Point defects in crystals that contain fluorine, calculated gap between filled and empty levels, defect formation energy and maximum shift of a host atom

For 6 point defects in crystals that contain fluorine, the gap between filled and empty levels, defect formation energy and maximum shift of a host atom were computed at the PBE level in Quantum ESPRESSO and are listed here.

| crystal | crystal structure | defect | gap between filled and empty levels (eV) | defect formation energy (eV) | max. shift of a host atom (Å) |
|---|---|---|---|---|---|
| CaF2 | I4/mmm | F vacancy, +1% biaxial strain in the (001) plane, cell of 23 atoms | 0.574 | 0.7 | 0.032 |
| KAuF4 | I4/mcm | Au-on-K antisite, cell of 24 atoms | 1.246 | 6.0 | 0.160 |
| LiF | I4/mmm | Li vacancy, +0.5% biaxial strain in the (001) plane, cell of 31 atoms | 0.000 | 0.7 | 0.102 |
| InHF2 | P4/mmm | F vacancy, cell of 31 atoms | 0.000 | 3.6 | 0.350 |
| CsCdF3 | cubic perovskite | Cd vacancy, cell of 39 atoms | 0.000 | 6.6 | 0.200 |
| CdF2 | fluorite | Cu interstitial, cell of 25 atoms | 0.000 | 3.0 | 0.080 |

On the whole, the maximum shift of a host atom tended to be larger where the defect formation energy was higher. The trend did not hold for the Au-on-K antisite in KAuF4 and the F vacancy in InHF2: the Au-on-K antisite in KAuF4 had the higher defect formation energy (6.0 eV, against 3.6 eV for the F vacancy in InHF2), but its maximum shift of a host atom, 0.160 Å, was smaller than that of the F vacancy in InHF2, 0.350 Å.